The distance to the site's neighbours and substitution energy in the following table were computed in the unnamed code with PBEsol, for 8 point defects in crystals that contain sulfur.

| crystal | crystal structure | defect | mean distance to neighbours (Å) | substitution energy (eV) |
|---|---|---|---|---|
| Sc2S3 | Fddd | Bi-doped, cell of 40 atoms | 2.95 | 3.727 |
| KY2CuS4 | Cmcm | As-doped, cell of 32 atoms | 2.83 | 2.817 |
| ZnHgS2 | P3m1 | As-doped, cell of 36 atoms | 2.48 | 1.614 |
| NbSnS2 | P6_3/mmc | P-doped, cell of 32 atoms | 2.47 | 1.454 |
| TaSeS | – | P-doped, sheet, cell of 36 atoms | 2.44 | 1.423 |
| Mg2Zn3S5 | R3m | Li-doped, cell of 40 atoms | 2.35 | 1.886 |
| CuSbS2 | Pnma | W-doped, cell of 32 atoms | 2.35 | 2.046 |
| Zn6Se5S | P3m1 | N-doped, cell of 48 atoms | 1.98 | 3.196 |

Knowing the distance to the site's neighbours of one of these crystals doesn't tell you much about its substitution energy. Of all the crystals here, Bi-doped Sc2S3 has the highest substitution energy (3.727 eV), while P-doped TaSeS has the lowest (1.423 eV). All defects here are neutral. Their energies refer to atoms exchanged with the pure elements.